Calculated densities of states near the Fermi level of crystals that contain carbon

For 14 crystals that contain carbon, the densities of states near the Fermi level were calculated with PBEsol in SIESTA. The results follow. The structures used here are those obtained by relaxation with r2SCAN. Unlike the other columns, the mean atomic mass requires no calculation, only the formula.

<table>
<tr><th>crystal</th><th>structure</th><th>DOS within 0.2 eV of the Fermi level (states/eV per atom)</th><th>mean atomic mass (u)</th></tr>
<tr><td>TiTaWC</td><td>P-6m2</td><td>0.79</td><td>106.2</td></tr>
<tr><td>Ti2Cr2C3</td><td>C2/m</td><td>0.67</td><td>33.7</td></tr>
<tr><td>Ti4CN2</td><td>I-4m2</td><td>0.67</td><td>33.1</td></tr>
<tr><td>Nb2VCN2</td><td>I4/mmm</td><td>0.55</td><td>46.1</td></tr>
<tr><td>CoPd5C2</td><td>C2</td><td>0.54</td><td>76.9</td></tr>
<tr><td>Nb4CN2</td><td>I-4m2</td><td>0.49</td><td>58.8</td></tr>
<tr><td>Nb2GaC</td><td>P6_3/mmc</td><td>0.43</td><td>66.9</td></tr>
<tr><td>TiNbWC2</td><td>R3m</td><td>0.38</td><td>69.7</td></tr>
<tr><td>TiWSiC3</td><td>P3m1</td><td>0.38</td><td>49.3</td></tr>
<tr><td>Ti3C2</td><td>P6_3/mmc</td><td>0.36</td><td>33.5</td></tr>
<tr><td>Ta2W2CN3</td><td>Imm2</td><td>0.26</td><td>98.0</td></tr>
<tr><td>Nb2W3C2N3</td><td>P-6m2</td><td>0.26</td><td>80.3</td></tr>
<tr><td>SiC</td><td>Cm</td><td>0.15</td><td>20.0</td></tr>
<tr><td>Si3GeSn2C4</td><td>R3m</td><td>0.10</td><td>44.2</td></tr>
</table>

No crystal in the table exceeds the density of states near the Fermi level of TiTaWC, which is 0.79 states/eV per atom. None falls below that of Si3GeSn2C4, which is 0.10 states/eV per atom. Within this set, the density of states near the Fermi level does not follow the mean atomic mass in any recognizable way. For the 3 entries that contain silicon, the mean density of states near the Fermi level comes to 0.21 states/eV per atom. For the rest it is 0.49 states/eV per atom.